### Crystals that contain oxygen and their computed band gap and mean nearest-neighbour distance

The band gap and mean nearest-neighbour distance shown in the table for 15 crystals that contain oxygen are not measured but computed, using r2SCAN+D3(BJ)-ATM as implemented in the unnamed code.

```
crystal,structure,band gap (eV),mean nearest-neighbour distance (Å)
Te2H3C4NO,P-1,0.0,1.3646
Ca3SiO,Pm-3m,0.2,2.5308
Ca3GeO,Pm-3m,0.2,2.5351
H3Se2C4NO,P-1,0.9,1.3201
SnO2,fluorite,0.9,2.1901
Ba2NbGaO6,P4/mmm,1.0,2.1396
CeSnO4,P4/mmm,1.2,2.2501
H3C4S2NO,P-1,1.3,1.2939
CeO2,fluorite,2.2,2.3502
BaTiO3,Amm2,2.6,2.0654
SrSnO3,Pnma,2.7,2.1468
BaZrO3,cubic perovskite,3.7,2.2722
Si2SnO6,C2,4.1,1.6511
La2ScInO6,P2_1/c,4.4,2.1693
LiAlO2,P4_12_12,5.6,1.7962
```

For this set of crystals, the mean nearest-neighbour distance and the band gap vary largely independently of one another. A close similarity in mean nearest-neighbour distance does not guarantee one in band gap. Ba2NbGaO6 (2.1396 Å) and La2ScInO6 (2.1693 Å) are a case in point, with a band gap of 1.0 eV and 4.4 eV. A mean band gap of 0.7 eV is found for the 3 crystals that contain carbon, against 2.4 eV for all the rest.